Elastic constant C13, elastic constant C33 and elastic constant C44 of crystals of space group P-6m2 that contain tantalum: calculated values

For 11 crystals of space group P-6m2 that contain tantalum I computed the elastic constant C13, elastic constant C33 and elastic constant C44 with PET-OMAD-S in UPET. The table gives the results.

```
crystal   C13 (GPa)  C33 (GPa)  C44 (GPa)
CaMg14Ta       15.9      81.56       19.3
TiTaAg2        66.8     248.58       34.5
ScTi6Ta        73.5     200.40       32.0
TiTaCu2       109.8     236.76       35.8
TaNb5As6      135.8     321.59      153.4
TaVN2         148.6     749.60      197.4
TaNb4C5       158.2     606.74       72.6
Ta2NbP3       159.2     388.28      183.4
TaMo2CN2      201.8     727.41      195.4
TaVC2         213.6     547.48      109.5
TaMo4CN4      220.7     651.76      147.9
```

At the top of the range in elastic constant C13 is TaMo4CN4 with 220.7 GPa, at the bottom CaMg14Ta with 15.9 GPa. As a tendency, I see a higher elastic constant C33 in the crystals whose elastic constant C13 is higher.

An exception to this tendency: TaVC2 has an elastic constant C13 of 213.6 GPa, above the 148.6 GPa of TaVN2, but its elastic constant C33 (547.48 GPa) is lower than that of TaVN2 (749.60 GPa). The 4 crystals that contain carbon have a mean elastic constant C13 of 198.6 GPa, the others one of 101.4 GPa.